## Formation energy and band gap for crystals of space group P1 that contain sulfur

For 9 crystals of space group P1 that contain sulfur we calculated the formation energy and band gap with r2SCAN in GPAW 26.7.0. The values are set out in the following table. Mean atomic masses are taken from the formulae rather than from the calculations.

| crystal | mean atomic mass (u) | formation energy (eV/atom) | band gap (eV) |
|---|---|---|---|
| Zn4Hg5Te6S3 | 118 | −0.39 | 0.000 |
| Cu2HgGeS4 | 66 | −0.31 | 0.000 |
| MgTiS3 | 34 | −1.48 | 0.374 |
| Zr4Se3S5 | 64 | −1.65 | 0.885 |
| Zn2Ag4Si2S5O3 | 52 | −0.97 | 1.321 |
| Zn4TeSe2S | 72 | −0.78 | 1.358 |
| ZnAg2HgAs2S6 | 69 | −0.32 | 1.801 |
| NaLiY2S4 | 42 | −2.13 | 1.918 |
| SiGeS3O | 35 | −0.97 | 3.159 |

Cu2HgGeS4 shows the highest formation energy in the table, at −0.31 eV/atom, whilst NaLiY2S4 shows the lowest, at −2.13 eV/atom. The data suggest that the formation energy is generally higher for crystals with a higher mean atomic mass. Zr4Se3S5 and SiGeS3O are an exception: the mean atomic mass of Zr4Se3S5 is higher (64 u against 35 u), but its formation energy of −1.65 eV/atom is lower than that of SiGeS3O (−0.97 eV/atom). The 3 crystals that contain mercury have a mean formation energy of −0.34 eV/atom, against −1.33 eV/atom for the remainder.